Formation energy and minimum direct gap, calculated with r2SCAN in GPAW 26.7.0, for 17 crystals that contain iodine. Values are below. Mean atomic mass was taken from the chemical formula. No calculation involved.

```
crystal,structure,mean atomic mass (u),formation energy (eV/atom),minimum direct gap (eV)
K2PtI6,Fm-3m,114.96,-1.0350,0.5
Cs2TiI3Br3,R3m,103.79,-1.6916,1.2
Cs2HfI3Br3,R3m,118.30,-1.8429,2.8
KSrI3,P4/mbm,101.48,-1.9620,4.1
CuI,Cmcm,95.22,-0.0330,0.8
Na2PtI6,Fm-3m,111.38,-0.8172,0.4
Hg2IBr,I4mm,152.00,-0.5454,2.7
CsGeIBr2,P4/mmm,98.45,-1.2421,0.5
AgBiI4,Imma,137.41,-0.5991,1.5
Ag5I4F,I4/mmm,106.59,-0.4611,1.4
Cs3I2Br,I4/mmm,122.07,-1.9676,4.4
In2ICl,P4/mmm,98.00,-0.7121,1.0
TlAgI2,I4/mcm,141.51,-0.6497,1.9
Na2HgI4,P-42m,107.74,-1.1035,2.4
Hg2ICl,I4mm,140.88,-0.5855,2.9
AgI,rock salt,117.39,-0.3881,3.0
Cd2P3I,C2/c,74.11,-0.3700,1.9
```

Minimum direct gap and formation energy do not follow each other here in any clear way. 4 crystals contain caesium. Their mean formation energy is −1.6861 eV/atom. The others average −0.7124 eV/atom. CuI has the highest formation energy in the table, −0.0330 eV/atom. Cs3I2Br has the lowest, −1.9676 eV/atom.